# Work function and density of states near the Fermi level for a set of films with (001) faces

This table gives calculated values of the work function and density of states near the Fermi level for 13 films with (001) faces. All values come from WC calculations run in SIESTA. The crystal structures were relaxed beforehand with PBE, a different method from the one used for these calculations.

```
crystal	crystal structure	film	work function (eV)	DOS within 0.2 eV of the Fermi level (states/eV per atom)
ScHf4N5(001)	I4/m	9.0 Å	1.890	0.295
PtSn4(001)	Ccce	13.1 Å	4.166	0.488
HfNbO4(001)	I4_1/a	7.8 Å	3.683	0.844
In2Ni3Sb2(001)	C2/m	5.1 Å	4.280	0.616
Ti3CN2(001)	Immm	9.1 Å	2.769	0.494
TiC(001)	–	9 Å, Ti at the surface	4.375	0.172
NiPdGe(001)	P4/nmm	18.9 Å	4.304	0.186
TiTa2Si6(001)	C222	6.6 Å	4.066	0.969
PtSi(001)	Pnma	12.0 Å	4.702	0.300
NiSi(001)	Pnma	8.4 Å	4.335	0.471
HfTiC2(001)	–	9 Å, Hf at the surface	3.818	0.184
ScAu2(001)	I4/mmm	8.8 Å	4.463	0.855
W2MoSi6(001)	C2/m	13.4 Å	3.898	0.414
```

With 0.969 states/eV per atom, the density of states near the Fermi level of TiTa2Si6(001) is the highest in this table. The density of states near the Fermi level of TiC(001), 0.172 states/eV per atom, is the lowest. The work function and the density of states near the Fermi level vary here without any evident relation to each other. The work function is practically the same for In2Ni3Sb2(001) (4.280 eV) and for NiPdGe(001) (4.304 eV). Even so, the density of states near the Fermi level of In2Ni3Sb2(001) is 0.616 states/eV per atom and that of NiPdGe(001) is 0.186 states/eV per atom.